Using GPAW 26.7.0 at the HSE06@PBE level, we obtain the electron affinity, band gap and ionisation energy of 6 films with (110) faces, listed in the table. Before these calculations, we relax the crystal structures with rev-vdW-DF2.

| crystal | film | electron affinity (eV) | band gap (eV) | ionisation energy (eV) |
|---|---|---|---|---|
| GePb2Se3(110) | 13 Å, Ge at the surface | 4.56 | 1.03 | 5.6 |
| PbSnS2(110) | 12 Å, Pb at the surface | 2.91 | 1.57 | 4.5 |
| MgSn2PbS4(110) | 12 Å, Mg at the surface | 3.02 | 1.45 | 4.5 |
| SnPb2Se3(110) | 13 Å, Sn at the surface | 4.01 | 1.28 | 5.3 |
| PbSe(110) | 13 Å, Pb at the surface | 3.68 | 1.37 | 5.1 |
| CdPb2Se3(110) | 13 Å, Cd at the surface | 4.73 | 0.69 | 5.4 |

Sorting the crystals by band gap gives exactly the reverse of the order by electron affinity, without exception. The band gap is largest for PbSnS2(110), at 1.57 eV, and smallest for CdPb2Se3(110), at 0.69 eV. Grouping the 3 crystals that contain tin gives a mean band gap of 1.43 eV. Outside this group the mean is 1.03 eV.